Calculated with PET-OMat-S in UPET 0.3.1, the elastic constant C33 and shear modulus of 12 crystals of space group P4/mmm are collected in the table below.

| crystal | C33 (GPa) | shear modulus (GPa) |
|---|---|---|
| Al4Ni3Ag | 163 | 55.77 |
| BaGa4Ag3 | 84 | 14.37 |
| Fe6CoNi | 215 | 76.68 |
| Mg6AuPd | 66 | 18.88 |
| Mn4FeCo3 | 259 | 96.11 |
| Mn5Co4Pt | 295 | 81.09 |
| CoPdSi4 | 171 | 43.04 |
| Ba2InPO6 | 159 | 67.78 |
| Ba2NbAlO6 | 222 | 100.13 |
| Sr3HfMn2O9 | 294 | 92.28 |
| ZrHfC2 | 472 | 161.09 |
| Sn2TeS | 113 | 20.60 |

The highest shear modulus in the table belongs to ZrHfC2, at 161.09 GPa, and the lowest to BaGa4Ag3, at 14.37 GPa. Where the shear modulus is higher, the elastic constant C33 is usually higher too.

Compare Ba2NbAlO6 with Mn5Co4Pt: the shear modulus is 100.13 GPa against 81.09 GPa, while the elastic constant C33 is 222 GPa against 295 GPa, so Ba2NbAlO6 has the lower elastic constant C33 despite the higher shear modulus. The comparison of Ba2InPO6 with CoPdSi4 gives one more exception. Although Ba2InPO6 has the higher shear modulus (67.78 GPa against 43.04 GPa), its elastic constant C33 is lower than that of CoPdSi4 (159 GPa against 171 GPa).